# Computed ionisation energy and surface energy across films with (110) faces

Calculations with r2SCAN in the unnamed plane-wave code gave the ionisation energy and surface energy of 10 films with (110) faces, which are listed here.

| crystal | crystal structure | film | ionisation energy (eV) | surface energy (J/m²) |
|---|---|---|---|---|
| Li2ClF(110) | P4/mmm | 7.1 Å | 7.701 | -0.048 |
| KNaSe(110) | half-Heusler | 7.7 Å | 4.048 | 0.266 |
| AgCl(110) | rock salt | 3.9 Å | 6.387 | 0.342 |
| In2AsP(110) | I-42d | 8.6 Å | 5.297 | 0.634 |
| NiMoO4(110) | Cmcm | 4.7 Å | 7.172 | 0.679 |
| CaMgGe(110) | half-Heusler | 4.8 Å | 3.307 | 0.704 |
| ZrTiO4(110) | C2/m | 11.0 Å | 7.332 | 0.834 |
| Mg2Ge(110) | antifluorite | 13.5 Å | 3.984 | 0.875 |
| Ca2Ge3O8(110) | C2/m | 10.3 Å | 6.857 | 0.985 |
| SiO2(110) | rutile | 5.9 Å | 8.491 | 1.100 |

In these data, the surface energy gives no clear indication of the ionisation energy. The 4 crystals that contain oxygen have a mean surface energy of 0.899 J/m², the others one of 0.462 J/m².